**Calculated elastic constant C13 and lattice parameter a of crystals of space group R-3 that contain oxygen**

For 6 crystals of space group R-3 that contain oxygen, the elastic constant C13 and lattice parameter a were calculated with PBE using the unnamed code, and the results are given below.

```json
[
  {"crystal": "TlSbO3", "C13 (GPa)": 2, "a (Å)": 5.41},
  {"crystal": "VMnB2O6", "C13 (GPa)": 74, "a (Å)": 4.67},
  {"crystal": "Lu4Ti3O12", "C13 (GPa)": 99, "a (Å)": 5.40},
  {"crystal": "Sc4Ti3O12", "C13 (GPa)": 118, "a (Å)": 5.22},
  {"crystal": "MgMnO3", "C13 (GPa)": 92, "a (Å)": 4.98},
  {"crystal": "Li2TaVO6", "C13 (GPa)": 107, "a (Å)": 5.08}
]
```

Of all entries, Sc4Ti3O12 has the highest elastic constant C13, 118 GPa, and TlSbO3 the lowest, 2 GPa. Sorting by lattice parameter a gives no clear order in elastic constant C13. Almost the same lattice parameter a (5.41 Å for TlSbO3, 5.40 Å for Lu4Ti3O12) goes with a clearly different elastic constant C13 (2 GPa against 99 GPa).